The table lists the Debye temperature and Young's modulus of 11 crystals that contain sodium, calculated with SevenNet-0+D3(BJ) in SevenNet.

<table>
<tr><th>crystal</th><th>elastic Debye temperature (K)</th><th>Young's modulus (GPa)</th></tr>
<tr><td>KNa4AuSb2 (R-3m)</td><td>129.65</td><td>16</td></tr>
<tr><td>KNa4LiSb2 (R-3m)</td><td>191.83</td><td>23</td></tr>
<tr><td>NaMgHI2 (P2/m)</td><td>201.79</td><td>33</td></tr>
<tr><td>Na2AsPH8O10 (Pm)</td><td>396.17</td><td>42</td></tr>
<tr><td>NaPH4O5 (P2_1/m)</td><td>441.13</td><td>45</td></tr>
<tr><td>K3NaSe2O8 (P-3m1)</td><td>319.23</td><td>47</td></tr>
<tr><td>Na2Nb4O11 (C2/m)</td><td>327.41</td><td>60</td></tr>
<tr><td>NaNbO3 (R3c)</td><td>454.75</td><td>116</td></tr>
<tr><td>Na2Sr6BiSbO12 (R-3)</td><td>400.48</td><td>124</td></tr>
<tr><td>NaLiTa2O6 (R3)</td><td>462.29</td><td>176</td></tr>
<tr><td>NaTaO2 (P6_3/mmc)</td><td>447.46</td><td>208</td></tr>
</table>

- The Young's modulus peaks at 208 GPa for NaTaO2 and bottoms out at 16 GPa for KNa4AuSb2.
- Crystals with a higher Debye temperature mostly have a higher Young's modulus as well.
- Compare Na2AsPH8O10 with K3NaSe2O8: Na2AsPH8O10 has the higher Debye temperature (396.17 K versus 319.23 K) but the lower Young's modulus (42 GPa versus 47 GPa).
- The tendency fails again for NaPH4O5 against Na2Nb4O11. With 441.13 K, NaPH4O5 has a higher Debye temperature than Na2Nb4O11 with 327.41 K, while its Young's modulus, 45 GPa, is lower than the 60 GPa of Na2Nb4O11.
- Na2AsPH8O10 and Na2Sr6BiSbO12 have nearly the same Debye temperature (396.17 K and 400.48 K) but clearly different Young's moduli (42 GPa and 124 GPa).